### Data set: mean nearest-neighbour distance and density of crystals of space group Immm

This data set contains 11 crystals of space group Immm. For each, MACE with MACE-MPA-0 provides the calculated mean nearest-neighbour distance and density.

| crystal | mean nearest-neighbour distance (Å) | density (g/cm³) |
|---|---|---|
| Ta6NbC7 | 2.23 | 13.4 |
| VW2N3 | 2.07 | 13.0 |
| Th2MnN3 | 2.15 | 10.8 |
| Mn2Fe3 | 2.45 | 8.6 |
| Ta2Nb3P5 | 2.44 | 8.3 |
| Ce2ZrO6 | 2.27 | 6.7 |
| Zr3SnO8 | 2.11 | 5.5 |
| Y2Sc5N7 | 2.28 | 4.7 |
| Al2Cu | 2.66 | 4.5 |
| Sr2CuS3 | 2.55 | 3.8 |
| BaS2 | 2.49 | 3.5 |

The mean nearest-neighbour distance and the density tend to move in opposite directions: a larger mean nearest-neighbour distance usually comes with a lower density. The tendency does not hold for Mn2Fe3 and Zr3SnO8. Although Mn2Fe3 has a larger mean nearest-neighbour distance (2.45 Å, against 2.11 Å for Zr3SnO8), its density of 8.6 g/cm³ is higher than the 5.5 g/cm³ of Zr3SnO8. A further exception involves Al2Cu and BaS2. Al2Cu has the larger mean nearest-neighbour distance (2.66 Å against 2.49 Å), but its density is higher (4.5 g/cm³ against 3.5 g/cm³).